## Calculated minimum direct gaps for crystals that contain tungsten

Using VASP and rVV10, we determined the minimum direct gaps of 9 crystals that contain tungsten. The table summarizes these results. The mean atomic mass in the table was obtained directly from the formula and not from the calculations.

```
crystal	structure	minimum direct gap (eV)	mean atomic mass (u)
WMoS4	P-3m1	1.37	68.0
WMo3Te4Se4	P3m1	0.90	108.2
W2MoS6	Cm	1.50	72.9
W2TeSe3	C2/m	1.13	122.0
WMoTe4	P-3m1	0.81	131.7
WMoSe4	P-3m1	1.15	99.3
W2TeSe3	P-3m1	1.23	122.0
HfW2O8	P-3m1	3.71	61.3
WMoTe4	Pmma	0.84	131.7
```

The extremes of the minimum direct gap were 3.71 eV for HfW2O8 and 0.81 eV for WMoTe4 (P-3m1). The data showed a general tendency for the mean atomic mass to be lower where the minimum direct gap was larger.

The tendency did not hold for W2TeSe3 (P-3m1) compared with WMo3Te4Se4: with a larger minimum direct gap (1.23 eV against 0.90 eV), W2TeSe3 (P-3m1) had a higher mean atomic mass, 122.0 u against 108.2 u. Averaged over the 5 crystals that contain tellurium, the minimum direct gap was 0.98 eV. The remaining crystals averaged 1.93 eV. Replacing one element by the next heavier member of its group decreased the minimum direct gap at each step: WMoS4 1.37 eV, WMoSe4 1.15 eV, WMoTe4 (P-3m1) 0.81 eV.